## Calculated density and volume per atom for crystals that contain nickel

We use UPET with PET-OMat-S to calculate the density and volume per atom of 19 crystals that contain nickel. The table shows the results. We obtain the mean atomic mass from the formula, not from the calculations.

```
crystal      structure  mean atomic mass (u)  density (g/cm³)  volume per atom (Å³)
NiCuTe2           R-3m                 94.36              8.0                19.602
In4Ni6AgPd        Pmm2                 85.48              8.4                16.890
Ni3Au3Sn2           Pm                125.55             12.9                16.169
NiRuSiSn        Pmn2_1                 76.64              8.0                15.850
NiW4              Fmmm                158.81             17.4                15.133
ScNiSi            Pnma                 43.91              4.9                14.901
MnInNi2        Heusler                 71.79              8.7                13.779
TiNi         CsCl type                 53.28              6.5                13.560
CoNiPt2           R-3m                126.95             15.6                13.513
NiRuSi2         P4/mmm                 53.98              7.5                12.014
Ni4W              I4/m                 83.72             11.9                11.667
CoNi2Ru           C2/m                 69.35              9.9                11.626
Co2Ni4Pd          R-3m                 65.58              9.4                11.571
ZnCo3NiCu3       P-6m2                 61.44              8.8                11.530
Cd2Co3Ni3C2      P-4m2                 60.17              8.8                11.360
FeNi            P4/nmm                 57.27              8.5                11.200
Fe3NiP2         Pmn2_1                 48.03              7.2                11.039
Ni2Si           I4/mmm                 48.49              7.4                10.939
Ni2P2O7         P2_1/c                 26.48              4.1                10.711
```

The volume per atom ranges from 10.711 Å³ for Ni2P2O7 up to 19.602 Å³ for NiCuTe2. Most crystals follow one pattern here: the higher the mean atomic mass, the larger the volume per atom. The trend breaks for Co2Ni4Pd and ScNiSi. Although the mean atomic mass of Co2Ni4Pd is higher (65.58 u, compared with 43.91 u for ScNiSi), the volume per atom of Co2Ni4Pd is smaller (11.571 Å³, compared with 14.901 Å³).